Electron affinity and minimum direct gap of films that contain hydrogen

Calculated values of the electron affinity and minimum direct gap are reported for 9 films that contain hydrogen. All calculations were performed with Quantum ESPRESSO 7.5 at the PBEsol level.

```
crystal,crystal structure,film,electron affinity (eV),minimum direct gap (eV)
CsHF2(100),I4/mcm,15.3 Å,1.123,6.40
BaPbH2Cl2(100),–,"9 Å, Pb at the surface",2.856,2.21
KH(001),–,"11 Å, K at the surface",0.713,3.42
SrAlGeH(11-20),P3m1,8.5 Å,3.486,0.85
AlH3(11-20),R-3c,8.8 Å,4.361,2.47
CaH2(010),Pnma,8.8 Å,1.252,3.18
Na4H2ICl(11-20),–,"7 Å, I at the surface",1.983,3.40
Mg3H2I2Cl2(100),–,"7 Å, I at the surface",3.183,2.49
Mg3H2Cl4(100),–,"7 Å, Cl at the surface",2.966,4.40
```

As a general tendency, crystals whose minimum direct gap is larger have a smaller electron affinity. An exception is provided by Mg3H2Cl4(100) and CaH2(010): Mg3H2Cl4(100) has the larger minimum direct gap (4.40 eV against 3.18 eV), yet its electron affinity is larger (2.966 eV against 1.252 eV). Among the crystals listed, AlH3(11-20) exhibits the largest electron affinity, at 4.361 eV, while KH(001) exhibits the smallest, at 0.713 eV.